**Computed effective hole mass and band gap for a set of crystals that contain titanium**

The table holds effective hole mass and band gap for 10 crystals that contain titanium. The values come from GLLB-SC calculations run in GPAW. The crystal structures were relaxed beforehand with PBEsol. The formula alone determines the mean atomic mass given in the table.

```
crystal        structure  hole mass (mₑ)  mean atomic mass (u)  band gap (eV)
TiCd2SnO6             R3            1.53                 48.74          4.227
TiPtGe      half-Heusler            0.62                105.19          1.466
TiSn3Se2S6            Cm            0.72                 62.86          0.809
HfTiPb2O6            R3m            0.73                 73.68          4.314
TiGeO4            Pmn2_1            1.84                 30.75          3.590
TiSi2C3             P3m1            0.76                 23.34          2.070
TiO2                C2/m            3.71                 26.62          4.997
HfTi3O8             Immm            2.44                 37.51          4.045
ZrTiPb2O6           I4mm            0.64                 64.95          3.980
ZrHfTi2O8           Imm2            2.02                 41.12          4.558
```

Effective hole mass and band gap tend to rise together in this table. An exception: TiGeO4, with effective hole mass 1.84 mₑ, has a band gap of 3.590 eV, while HfTiPb2O6, with effective hole mass 0.73 mₑ, has 4.314 eV. So TiGeO4 has the larger effective hole mass, but its band gap is smaller. Likewise, TiSi2C3 and ZrTiPb2O6 do not follow the trend. Of the two, TiSi2C3 has the larger effective hole mass (0.76 mₑ against 0.64 mₑ), while its band gap, 2.070 eV, is smaller than the 3.980 eV of ZrTiPb2O6. TiSn3Se2S6 (effective hole mass 0.72 mₑ) and HfTiPb2O6 (effective hole mass 0.73 mₑ) are close in effective hole mass but differ clearly in band gap, 0.809 eV against 4.314 eV.